# Calculated maximum atomic spin moments of crystals of three elements

Listed here are 20 crystals of three elements with their maximum atomic spin moments. The values come from calculations with LDA, run in GPAW. The geometries used here come from an earlier relaxation with PBEsol. Being fixed by the formula, the mean atomic mass is listed for reference and was not calculated.

```
crystal	structure	mean atomic mass (u)	max. spin moment of an atom (μB)
NiPtRh2	P3m1	114.90	0.423
Co3Ni2Pt3	Pmm2	109.93	1.707
Fe3Pd3Pt2	P-4m2	109.62	2.870
Cu2PtRh	I-4m2	106.27	0.000
Fe2CoPt	Pmmm	91.43	2.502
MnCr3Te4	P2/m	90.17	3.418
Co3Ni4Sn4	P3m1	80.58	0.009
Ta4FeS8	F-43m	79.70	2.997
NiCuRh	P3m1	75.05	0.533
VNi2Sn	Heusler	71.76	0.494
Al5NiW2	P4/mmm	70.16	0.000
MnCr3Se4	P2/m	65.85	3.469
Cs2MoCl6	Fm-3m	63.83	1.502
Cr2GaAs	P2_1	62.16	0.634
Rb3CeF6	Fm-3m	51.05	0.838
AlFeCo2	P4/mmm	50.17	2.583
Co4Si3Ge	Amm2	49.08	0.294
Li2IrO3	C2/m	42.35	0.529
Nb3VO8	C222	38.14	0.045
NbVO4	Pmma	34.64	1.404
```

Sorting the table by maximum atomic spin moment does not bring the mean atomic masses into any clear order. Close in maximum atomic spin moment at 0.533 μB and 0.529 μB, NiCuRh and Li2IrO3 stand well apart in mean atomic mass, at 75.05 u and 42.35 u.